# Band gaps of crystals that contain oxygen, calculated values

Using GPAW at the WC level, I obtained the band gaps of 11 crystals that contain oxygen, as listed below. I took the crystal structures from earlier relaxations with r2SCAN. I obtained the mean atomic mass from the formula of each crystal, not from the calculations.

\begin{tabular}{lrrr}
\hline
crystal & structure & mean atomic mass (u) & band gap (eV) \\
\hline
ZnIn2GeO6 & P-6m2 & 46 & 0.0 \\
Ti3SbO2 & P-3m1 & 50 & 0.0 \\
HfTi2VO8 & P-4m2 & 38 & 0.0 \\
FeHO2 & Cmcm & 22 & 0.0 \\
Sr2TaRuO6 & P4/mmm & 55 & 0.0 \\
SrZn2O3 & Cmmm & 44 & 0.4 \\
SrPt2PbO6 & P-6m2 & 78 & 0.9 \\
SnO2 & Fddd & 50 & 2.1 \\
Sr2TiSnO6 & I4/m & 44 & 2.9 \\
La3TaO7 & Cmcm & 65 & 3.5 \\
Si2GeO6 & C222 & 25 & 4.8 \\
\hline
\end{tabular}

Sorting the crystals by mean atomic mass does not bring their band gap into any recognisable order.

Band gaps calculated with WC are usually smaller than measured ones. These results say nothing about whether each crystal can be made. A few exist only on paper.